# Crystals that contain hafnium, calculated shortest interatomic distance and band gap

This table holds calculated shortest interatomic distance and band gap for 10 crystals that contain hafnium. The calculations used PBEsol and were run in the unnamed code. The atomic mass column is taken from the formula. It was not calculated.

```
crystal	structure	shortest distance (Å)	band gap (eV)	mean atomic mass (u)
HfGe2	fluorite	2.75	0.0	107.92
HfSi2	fluorite	2.68	0.0	78.22
HfV2	cubic Laves	2.55	0.0	93.46
Hf2PbC	P6_3/mmc	2.27	0.0	144.05
Hf3N4	Fd-3m	2.07	0.8	84.50
HfO2	Pca2_1	2.03	4.4	70.16
HfMnF6	Fm-3m	2.00	4.9	43.43
Hf2Al4C5	R-3m	1.94	0.0	47.72
HfTiO4	P2_12_12	1.89	2.7	48.39
HfSiO4	I4_1/amd	1.63	5.4	45.10
```

The mean atomic mass and the band gap tend to move in opposite directions in this table. Compare Hf3N4 with Hf2Al4C5. The mean atomic mass is 84.50 u for Hf3N4 and 47.72 u for Hf2Al4C5. The band gap is 0.8 eV for Hf3N4 and 0.0 eV for Hf2Al4C5, so Hf3N4 has the larger band gap despite its higher mean atomic mass. Mean band gap: 4.2 eV for the 3 crystals that contain oxygen, 0.8 eV for the rest. Hf2Al4C5 and HfTiO4 are close in mean atomic mass (47.72 u, 48.39 u) but not in band gap (0.0 eV, 2.7 eV).